Calculated with LDA in GPAW 26.7.0, the Fermi velocity and density of states near the Fermi level of 20 crystals that contain platinum are summarized in the following table. Each structure had been relaxed with PBEsol before the present calculations. The column of mean atomic masses follows from the composition alone and required no calculation.

```
crystal             mean Fermi velocity (×10⁵ m/s)  mean atomic mass (u)  DOS within 0.2 eV of the Fermi level (states/eV per atom)
CePt (Cmcm)                                    1.2                   168                                                       3.22
Cu2PtRh (I-4m2)                                1.9                   106                                                       1.32
Ni3Pt (Cu3Au type)                             2.5                    93                                                       1.72
FeNi2Pt (Pmmm)                                 2.5                    92                                                       1.13
CoNi2Pt (Pmmm)                                 2.6                    93                                                       1.25
Fe2NiPt (P3m1)                                 2.7                    91                                                       1.07
FeCoPt (I4mm)                                  2.8                   103                                                       1.27
FePt3 (Cu3Au type)                             2.8                   160                                                       1.25
FeNiPt2 (P4/mmm)                               3.2                   126                                                       0.97
CoNiPt (P3m1)                                  3.2                   104                                                       1.19
FeCoPdPt (Pmmm)                                3.3                   104                                                       0.80
PdPt (R-3m)                                    3.5                   151                                                       1.84
AuPt (CsCl type)                               4.6                   196                                                       0.71
NbPtSi2 (Pmmm)                                 5.0                    86                                                       0.57
LiPt3 (Cu3Au type)                             5.1                   148                                                       0.59
HfPtSi2 (Pmmm)                                 5.7                   107                                                       0.50
PdPtSbP (P3m1)                                 6.0                   114                                                       0.47
AuPt (R-3m)                                    6.5                   196                                                       0.58
CdPt (WC type)                                 6.8                   154                                                       0.54
CuPtSn2 (P-3m1)                                9.1                   124                                                       0.37
```

Of all entries, CePt has the highest density of states near the Fermi level (3.22 states/eV per atom) and CuPtSn2 the lowest (0.37 states/eV per atom). Crystals with a higher density of states near the Fermi level tend to have a lower Fermi velocity. Exceptions do occur. PdPt has a higher density of states near the Fermi level than FeNi2Pt (1.84 states/eV per atom against 1.13 states/eV per atom), yet its Fermi velocity is higher (3.5 ×10⁵ m/s against 2.5 ×10⁵ m/s).